### Crystals of two elements and their Fermi velocity and density of states near the Fermi level

I ran r2SCAN calculations in VASP 6.6.1 for 13 crystals of two elements. The table gives their Fermi velocity and density of states near the Fermi level. I took structures that had already been relaxed with LDA. The mean atomic mass column comes straight from the formula, not from any calculation.

| crystal | mean Fermi velocity (×10⁵ m/s) | mean atomic mass (u) | DOS within 0.2 eV of the Fermi level (states/eV per atom) |
|---|---|---|---|
| MnNi (R-3m) | 3.02 | 57 | 1.492 |
| MnCo2 (CdI2 type) | 3.08 | 58 | 1.428 |
| VO (rock salt) | 4.62 | 33 | 1.058 |
| ZnPt3 (Cu3Au type) | 4.85 | 163 | 0.784 |
| CoPd (P-3m1) | 4.26 | 83 | 0.710 |
| MnW3 (R-3m) | 4.61 | 152 | 0.675 |
| FeW3 (R-3m) | 5.44 | 152 | 0.573 |
| CuPt (R-3m) | 7.14 | 129 | 0.463 |
| SeS (P4/mmm) | 15.09 | 56 | 0.453 |
| Pd3Te (Fm-3m) | 7.14 | 112 | 0.431 |
| CuSn (NiAs type) | 12.04 | 91 | 0.300 |
| Au3Sn (P-6m2) | 12.04 | 177 | 0.299 |
| AuSe (C2/m) | 5.63 | 138 | 0.202 |

Crystals with a higher Fermi velocity mostly have a lower density of states near the Fermi level. It is a tendency, not a strict rule. SeS and AuSe go against this. SeS has the higher Fermi velocity, 15.09 ×10⁵ m/s against 5.63 ×10⁵ m/s. Yet its density of states near the Fermi level is higher, 0.453 states/eV per atom against 0.202 states/eV per atom. Split the table by whether the crystals contain manganese. The 3 that do average 3.57 ×10⁵ m/s in Fermi velocity, the others 7.82 ×10⁵ m/s.